### Calculated elastic constant C13 and estimated Vickers hardness of crystals that contain tin

Each of the 11 crystals that contain tin in the table was calculated with PET-OMat-S using UPET, and the columns give their elastic constant C13 and estimated Vickers hardness.

```
crystal	structure	C13 (GPa)	estimated Vickers hardness (GPa)
Si2SnC3	P6_3mc	64.65	19.1
Si2SnC3	P3m1	63.66	19.6
SiSnC2	P3m1	57.59	17.5
Si14GeSn	P-4m2	52.65	8.3
Si14GeSn	P-42m	52.58	8.4
Si5SnC6	R3	48.15	24.0
Si2Ge3Sn	I-4m2	41.26	5.8
Ge4SnC	P3m1	39.24	4.1
Si7Sn3	R3m	29.63	6.2
Ge5Sn2C	R3m	28.28	5.6
Ge7Sn3	R3m	26.01	4.1
```

If the crystals are compared in pairs, the one with the higher elastic constant C13 mostly has the higher estimated Vickers hardness too. The trend does not hold for SiSnC2 and Si5SnC6. With 57.59 GPa, SiSnC2 has the higher elastic constant C13 (against 48.15 GPa for Si5SnC6), but its estimated Vickers hardness is lower: 17.5 GPa against 24.0 GPa. If we separate the 8 crystals that contain silicon from the others, their mean elastic constant C13 is 51.27 GPa against 31.18 GPa.